The following table gives calculated volume per atom and density for 13 crystals that contain tin. The calculations used rVV10 and were carried out with VASP. Unlike the other columns, the mean atomic mass is obtained from the formula alone.

| crystal | structure | volume per atom (Å³) | density (g/cm³) | mean atomic mass (u) |
|---|---|---|---|---|
| SnTe2 | CdI2 type | 33.02 | 6.27 | 124.6 |
| Sn3Te5Se | R3 | 31.91 | 6.21 | 119.2 |
| Sn2Te3Se | P3m1 | 31.61 | 6.12 | 116.5 |
| SnTeSe | P-3m1 | 31.01 | 5.81 | 108.4 |
| Sn3TeSe5 | R3 | 28.10 | 5.77 | 97.6 |
| WSnSe2S2 | P-6m2 | 22.28 | 6.52 | 87.4 |
| Sn2SeS | Pmc2_1 | 27.56 | 5.25 | 87.1 |
| Sn2SeS | Pmn2_1 | 27.51 | 5.26 | 87.1 |
| SnCl2 | CdI2 type | 29.78 | 3.52 | 63.2 |
| SnS2 | P4_2/nmc | 26.28 | 3.85 | 60.9 |
| GeSnN2 | R-3m | 13.65 | 6.67 | 54.8 |
| Ge2SnN4 | R3m | 11.84 | 6.41 | 45.7 |
| SnSO4 | Pnma | 13.73 | 4.33 | 35.8 |

Across the table, the volume per atom mostly rises with the mean atomic mass, though not in every case. One case that departs from this is WSnSe2S2, whose mean atomic mass of 87.4 u exceeds the 63.2 u of SnCl2, while its volume per atom of 22.28 Å³ is smaller than the 29.78 Å³ of SnCl2. Of the crystals listed, SnTe2 has the largest volume per atom (33.02 Å³) and Ge2SnN4 the smallest (11.84 Å³). For the 5 crystals that contain tellurium, the volume per atom averages 31.13 Å³. The other crystals average 21.58 Å³.